### Calculated lattice parameter c, volume per atom and lattice parameter b of crystals of space group P2/m

Here are the calculated lattice parameter c, volume per atom and lattice parameter b of 8 crystals of space group P2/m. Method: CHGNet 0.3.0+D3(BJ), run in the chgnet package.

\begin{tabular}{lrrr}
\hline
crystal & c (Å) & volume per atom (Å³) & b (Å) \\
\hline
SiGe3O8 & 8.78 & 9.1 & 2.8511 \\
TiGe3O8 & 9.01 & 9.8 & 2.9061 \\
HfGe3O8 & 9.09 & 10.3 & 2.9865 \\
Ge3SnO8 & 9.11 & 10.3 & 2.9887 \\
HfTiS4 & 6.03 & 19.9 & 3.4844 \\
ZrHfMo2O8 & 6.18 & 10.7 & 3.5699 \\
MgZnCl4 & 6.13 & 21.7 & 3.6110 \\
ZrSnS4 & 6.36 & 22.0 & 3.6600 \\
\hline
\end{tabular}

In most cases, the crystal with the larger volume per atom also has the larger lattice parameter b. Compare HfTiS4 and ZrHfMo2O8. HfTiS4 has a larger volume per atom (19.9 Å³, against 10.7 Å³ for ZrHfMo2O8), but a smaller lattice parameter b (3.4844 Å, against 3.5699 Å).